In this experiment the volume per atom and density of states near the Fermi level of 7 crystals of three elements were computed with PBEsol, and GPAW 26.7.0 was used for all runs. The table collects the results.

```
crystal,volume per atom (Å³),DOS within 0.2 eV of the Fermi level (states/eV per atom)
CoCuSi2 (Pmc2_1),12.3,0.30
AgAuSb (P4/nmm),20.7,0.33
CuAu3Sn4 (P-3m1),21.4,0.35
Ta2WC3 (P-3m1),10.7,0.37
SrGeS3 (cubic perovskite),21.5,0.47
NbV2Si6 (C222),13.2,0.49
TaVIr2 (P4/mmm),14.5,0.87
```

Of all crystals in the table, TaVIr2 has the highest density of states near the Fermi level, at 0.87 states/eV per atom, and CoCuSi2 the lowest, at 0.30 states/eV per atom. Between the density of states near the Fermi level and the volume per atom, no consistent trend can be seen here.